### Crystals that contain indium, transverse speed of sound, shear modulus and bulk modulus

For 9 crystals that contain indium I ran r2SCAN calculations in the unnamed plane-wave code to get the transverse speed of sound, shear modulus and bulk modulus. The values are in the table. Mean atomic masses follow from the formulas alone.

| crystal | structure | transverse speed of sound (km/s) | mean atomic mass (u) | shear modulus (GPa) | bulk modulus (GPa) |
|---|---|---|---|---|---|
| Hf3InN4 | Pm-3m | 3.2 | 88 | 123 | 237 |
| YScInN3 | P3m1 | 4.2 | 48 | 110 | 186 |
| AlGa2InO6 | P-3m1 | 3.7 | 38 | 81 | 210 |
| AlIn3N4 | P-43m | 3.3 | 53 | 69 | 156 |
| Ga2InAs3 | P6_3mc | 2.7 | 80 | 38 | 65 |
| GaIn3As2P2 | Pm | 2.6 | 78 | 34 | 65 |
| In3Sb2P | I-4m2 | 2.1 | 103 | 24 | 49 |
| In4Cu4Te3SeS4 | P1 | 2.1 | 81 | 23 | 59 |
| Cs2InSbBr6 | Fm-3m | 1.4 | 98 | 8 | 17 |

Of all rows, YScInN3 shows the highest transverse speed of sound, at 4.2 km/s. The lowest transverse speed of sound belongs to Cs2InSbBr6, at 1.4 km/s. I see a tendency for the transverse speed of sound to be higher where the shear modulus is higher. One exception is Hf3InN4: its shear modulus is higher than that of AlGa2InO6 (123 GPa against 81 GPa), yet its transverse speed of sound is lower (3.2 km/s against 3.7 km/s). The 3 crystals that contain nitrogen have a mean transverse speed of sound of 3.6 km/s, the others one of 2.4 km/s. Some of these crystals exist only on paper, and nothing in these calculations tells me whether they can be made.